**Table of density of states near the Fermi level and distance to the site's neighbours for point defects in crystals that contain phosphorus**

I calculated the density of states near the Fermi level and distance to the site's neighbours of 6 point defects in crystals that contain phosphorus with PBEsol in VASP 6.6.1, and the table below lists the results.

| crystal | crystal structure | defect | DOS within 0.4 eV of the Fermi level (states/eV per atom) | mean distance to neighbours (Å) |
|---|---|---|---|---|
| Ga2PN | P3m1 | 11.1% C | 0.099 | 2.021 |
| InBP2 | R3m | Al-doped, cell of 28 atoms | 0.101 | 2.306 |
| Ga2SbP | R3m | 25% Cd | 0.175 | 2.712 |
| SnP | rock salt | Cd-doped, cell of 32 atoms | 0.306 | 2.757 |
| HfCu2P2 | P-3m1 | Te-doped, cell of 30 atoms | 0.196 | 2.788 |
| GaSbP6 | R3m | Pb-doped, +2% biaxial strain in the (0001) plane, cell of 32 atoms | 0.221 | 2.930 |

I get the lowest density of states near the Fermi level for Ga2PN with 11.1% C (0.099 states/eV per atom) and the highest density of states near the Fermi level for Cd-doped SnP (0.306 states/eV per atom). Where the distance to the site's neighbours is larger, the density of states near the Fermi level is usually higher too. The rule is not strict.

I note Te-doped HfCu2P2 as an exception. Against Cd-doped SnP, it has the larger distance to the site's neighbours (2.788 Å against 2.757 Å), while its density of states near the Fermi level is lower (0.196 states/eV per atom against 0.306 states/eV per atom). Similar distance to the site's neighbours, different density of states near the Fermi level: Cd-doped SnP has 2.757 Å and 0.306 states/eV per atom, Te-doped HfCu2P2 has 2.788 Å and 0.196 states/eV per atom.